Calculated change in volume per atom, maximum gap near the Fermi level and distance to the site's neighbours of point defects in crystals that contain sulfur

For a first look at point defects in crystals that contain sulfur, the table shows the change in volume per atom, maximum gap near the Fermi level and distance to the site's neighbours of 8 of them, as calculated with r2SCAN+D3(BJ)-ATM in the unnamed code.

```
crystal      crystal structure                      defect  change in volume (%)  max. gap near the Fermi level (eV)  mean distance to neighbours (Å)
GaS                   P6_3/mmc  Sn-doped, cell of 32 atoms                  0.99                               1.562                             2.53
WMoS4                    P-6m2                     11.1% V                 -0.77                               1.026                             2.35
As2S3                   P2_1/c                    8.33% Br                  2.19                               0.893                             2.89
ZnCdHgS3                    Cm  As-doped, cell of 36 atoms                  0.51                               0.879                             2.55
MoS2                       R3m   I-doped, cell of 48 atoms                  2.51                               0.809                             2.79
WMo3SeS7                  P3m1   I-doped, cell of 48 atoms                  1.42                               0.711                             2.80
CdAg2SnSeS3                 Cm  Zn-doped, cell of 32 atoms                 -0.43                               0.471                             2.38
Mo4Se3S5                  P3m1  As-doped, cell of 36 atoms                 -0.58                               0.396                             2.53
```

There is a tendency here: a larger distance to the site's neighbours usually goes along with a larger change in volume per atom. Here is one case that does not fit: the distance to the site's neighbours is 2.89 Å for As2S3 with 8.33% Br and 2.79 Å for I-doped MoS2, while the change in volume per atom is 2.19 % for As2S3 with 8.33% Br and 2.51 % for I-doped MoS2, so As2S3 with 8.33% Br has the smaller change in volume per atom of the two. The change in volume per atom runs from -0.77 % for WMoS4 with 11.1% V up to 2.51 % for I-doped MoS2.